Table of gap between filled and empty levels, change in volume per atom, maximum atomic spin moment and distance to the site's neighbours: germanium-doped crystals that contain nitrogen

For 9 germanium-doped crystals that contain nitrogen, VASP 6.6.1 calculations at the r2SCAN level give the gap between filled and empty levels, change in volume per atom, maximum atomic spin moment and distance to the site's neighbours shown below.

| crystal | crystal structure | defect | gap between filled and empty levels (eV) | change in volume (%) | max. spin moment of an atom (μB) | mean distance to neighbours (Å) |
|---|---|---|---|---|---|---|
| Al3B5N8 | Cm | Ge-doped, cell of 32 atoms | 0.48 | 0.6 | 0.2 | 1.884 |
| Al3P2N | P3m1 | Ge-doped, cell of 24 atoms | 0.31 | 8.5 | 0.3 | 2.488 |
| Zr3Si3N8 | R3 | Ge-doped, cell of 28 atoms | 0.28 | 4.8 | 0.1 | 2.379 |
| AlN | wurtzite | Ge-doped, cell of 36 atoms | 0.22 | 1.7 | 0.2 | 2.037 |
| Li3BN2 | P4_2/mnm | Ge-doped, cell of 24 atoms | 0.11 | 7.4 | 0.2 | 1.763 |
| Mg3BN3 | P6_3/mmc | Ge-doped, cell of 42 atoms | 0.00 | 4.3 | 0.3 | 1.888 |
| BaHfN2 | P4/nmm | Ge-doped, cell of 32 atoms | 0.00 | 4.4 | 0.3 | 2.559 |
| ZnN2O6 | Pa-3 | Ge-doped, cell of 36 atoms | 0.00 | 4.2 | 0.1 | 1.688 |
| Al2GaB3N6 | P3m1 | Ge-doped, cell of 48 atoms | 0.00 | 3.1 | 0.1 | 1.917 |

For Ge-doped Al3B5N8 and Ge-doped Mg3BN3, distance to the site's neighbours is nearly equal (1.884 Å against 1.888 Å), while gap between filled and empty levels differs clearly (0.48 eV against 0.00 eV). The gap between filled and empty levels does not follow the distance to the site's neighbours in any clear way. Mean gap between filled and empty levels: 0.25 eV for the 4 crystals that contain aluminium, 0.08 eV for the rest.